## Computed band gaps for crystals of space group R3 that contain oxygen

We calculate band gaps for 12 crystals of space group R3 that contain oxygen with r2SCAN, running VASP, and list the results below. We take structures that were relaxed beforehand with PBEsol, not with the method of these calculations. We take the mean atomic mass from the formula, not from the calculations.

| crystal | band gap (eV) | mean atomic mass (u) |
|---|---|---|
| LiPb2BiO6 | 0.97 | 72.63 |
| ScTi2FeO6 | 0.00 | 29.25 |
| ScTiAlBiO6 | 0.00 | 42.48 |
| ScGa3O6 | 3.95 | 35.01 |
| LuAlGa2O6 | 4.35 | 43.74 |
| V2AgHO6 | 1.18 | 30.68 |
| Zn2GeSnO6 | 2.02 | 41.81 |
| ZnCdGe2O6 | 2.64 | 41.90 |
| MnFeBi2O6 | 0.00 | 62.47 |
| ZnCdSn2O6 | 1.89 | 51.12 |
| ZnCdSi2O6 | 3.71 | 33.00 |
| LaScAlBiO6 | 3.42 | 51.58 |

We follow one element down its group while the rest stays fixed: ZnCdSi2O6 3.71 eV, ZnCdGe2O6 2.64 eV, ZnCdSn2O6 1.89 eV. The band gap drops at every step. We find no clear link between the mean atomic mass and the band gap for these crystals. The mean atomic mass hardly separates ScTiAlBiO6 (42.48 u) from Zn2GeSnO6 (41.81 u). The band gap does, with 0.00 eV against 2.02 eV.